# Maximum zone-centre phonon frequency without LO shift and bulk modulus calculated for crystals with the Heusler structure

For 7 crystals with the Heusler structure, the maximum zone-centre phonon frequency without LO shift and bulk modulus were obtained from vdW-DF-C09 calculations in SIESTA 5.4.2 and are collected in the following table.

| crystal | max. phonon at Γ, no LO shift (cm⁻¹) | bulk modulus (GPa) |
|---|---|---|
| MgAlAg2 | 260 | 91.9 |
| MgScAg2 | 256 | 87.2 |
| MgCdAg2 | 232 | 85.9 |
| MgInAg2 | 213 | 80.4 |
| LaMgAg2 | 191 | 67.1 |
| Cs2HgS | 120 | 25.6 |
| Cs2HgSe | 100 | 24.7 |

Of all entries, MgAlAg2 shows the highest bulk modulus (91.9 GPa) and Cs2HgSe the lowest (24.7 GPa). Ranking the crystals by bulk modulus gives the same sequence as ranking them by maximum zone-centre phonon frequency without LO shift, with no exception.